Band gap and effective electron mass for a set of crystals of space group P4/mmm that contain oxygen

Here 7 crystals of space group P4/mmm that contain oxygen are compared by their band gap and effective electron mass, each value calculated with PBEsol as implemented in SIESTA. Structural relaxation was not part of these runs: it had been done before with PBE.

```
crystal,band gap (eV),electron mass (mₑ)
BaCaMg2O4,0.3,0.266
Sr3Ti2SnO9,1.8,0.610
La2ScInO6,2.5,0.795
La2ScGaO6,2.9,0.619
BaSn2PbO6,0.4,0.172
La2ScAlO6,2.9,0.591
Ba2TaAlO6,0.8,0.416
```

For Sr3Ti2SnO9 the effective electron mass is 0.610 mₑ, for La2ScGaO6 it is 0.619 mₑ, nearly equal. Their band gap, however, is 1.8 eV and 2.9 eV respectively. If the rows are compared pairwise, the one with the larger effective electron mass usually also has the larger band gap. Against the tendency, La2ScInO6 combines a larger effective electron mass than La2ScAlO6 (0.795 mₑ against 0.591 mₑ) with a band gap that is smaller (2.5 eV against 2.9 eV). The 3 crystals that contain barium have a mean band gap of 0.5 eV. The others average 2.5 eV.